# Point defects in crystals that contain tellurium: distance to the site's neighbours and change in volume per atom

Below are the distance to the site's neighbours and change in volume per atom of 18 point defects in crystals that contain tellurium, each calculated with r2SCAN using VASP.

| crystal | crystal structure | defect | mean distance to neighbours (Å) | change in volume (%) |
|---|---|---|---|---|
| MgTe | wurtzite | 6.25% Be | 2.5119 | -2.433 |
| NaAuTe | P6_3/mmc | Zn-doped, cell of 24 atoms | 2.7042 | -1.750 |
| MgCdTe2 | R3m | P-doped, +0.75% biaxial strain in the (0001) plane, cell of 28 atoms | 2.5206 | -1.300 |
| AgAuTe4 | P2/c | 6.25% Se | 2.8669 | -1.162 |
| MgPbTeSe | R3m | 25% Au | 2.9144 | -1.119 |
| Cd2HgTeS2 | P3m1 | P-doped, cell of 24 atoms | 2.4794 | -0.737 |
| CdHgTeS | P-4m2 | 12.5% Ga | 2.5005 | -0.336 |
| PbTe | rock salt | Gd-doped, cell of 32 atoms | 3.1697 | -0.205 |
| ZnCu2GeTe4 | I-4 | Au-doped, cell of 40 atoms | 2.6863 | 0.162 |
| ZnCu2SiTe4 | I-42m | Bi-doped, cell of 32 atoms | 2.6458 | 0.287 |
| Tl3SbTe3 | R3m | 8.33% Zn | 3.8776 | 0.326 |
| KPTeH2O3 | Cm | Si-doped, cell of 32 atoms | 1.6437 | 1.326 |
| Zn4Hg2TeSe5 | P3m1 | 25% Tl | 2.9102 | 1.624 |
| Zn5Te2Se2S | Imm2 | 10% Ga | 2.5454 | 1.786 |
| CdAg2GeTe4 | I-42m | Sb-doped, cell of 32 atoms | 2.8674 | 1.905 |
| SnPb4Te2S3 | Fmm2 | Br-doped, cell of 30 atoms | 3.2565 | 2.046 |
| ReMoTe2S2 | Imm2 | Sb-doped, cell of 24 atoms | 2.7070 | 6.618 |
| BeTeO4 | I-4 | In-doped, cell of 30 atoms | 2.0561 | 8.392 |

Sorting by change in volume per atom does not bring the distance to the site's neighbours into any recognisable order. I find the largest change in volume per atom for In-doped BeTeO4 (8.392 %) and the smallest for MgTe with 6.25% Be (-2.433 %). Mean change in volume per atom: -1.617 % for the 3 crystals that contain magnesium, 1.352 % for all others.